## Calculated distance to the site's neighbours and change in volume per atom for selenium-doped crystals

For 12 selenium-doped crystals, the distance to the site's neighbours and change in volume per atom were calculated with r2SCAN using the unnamed plane-wave code, and the results are collected in the table below.

| crystal | crystal structure | defect | mean distance to neighbours (Å) | change in volume (%) |
|---|---|---|---|---|
| Nb3Te | Pm-3n | Se-doped, cell of 32 atoms | 2.9052 | -0.956 |
| AlGaInSb3 | Cm | Se-doped, cell of 36 atoms | 2.6994 | 0.129 |
| LaBr3 | P6_3/m | Se-doped, cell of 24 atoms | 3.4691 | 0.403 |
| AlP | zinc blende | Se-doped, cell of 54 atoms | 2.5503 | 0.671 |
| SnS | Pnma | Se-doped, cell of 32 atoms | 2.7549 | 0.678 |
| WP2 | Cmc2_1 | Se-doped, cell of 36 atoms | 2.2681 | 0.698 |
| Ga7InP8 | I-4m2 | Se-doped, cell of 32 atoms | 2.5589 | 1.452 |
| HfN | NiAs type | Se-doped, cell of 48 atoms | 2.4905 | 2.906 |
| NbN | NiAs type | Se-doped, cell of 36 atoms | 2.4114 | 3.836 |
| AlN | wurtzite | Se-doped, cell of 48 atoms | 2.3208 | 4.024 |
| Zr3O | P6_322 | Se-doped, cell of 24 atoms | 2.5688 | 4.990 |
| RuO2 | P4_2/mnm | Se-doped, cell of 24 atoms | 2.2346 | 5.413 |

If the crystals are compared in pairs, the one with the larger change in volume per atom usually has the smaller distance to the site's neighbours. The trend does not hold everywhere. Compare Se-doped Zr3O and Se-doped WP2, with a change in volume per atom of 4.990 % and 0.698 % respectively. Although Se-doped Zr3O has the larger change in volume per atom, its distance to the site's neighbours of 2.5688 Å is larger than the 2.2681 Å found for Se-doped WP2. The distance to the site's neighbours ranges from 2.2346 Å for Se-doped RuO2 to 3.4691 Å for Se-doped LaBr3.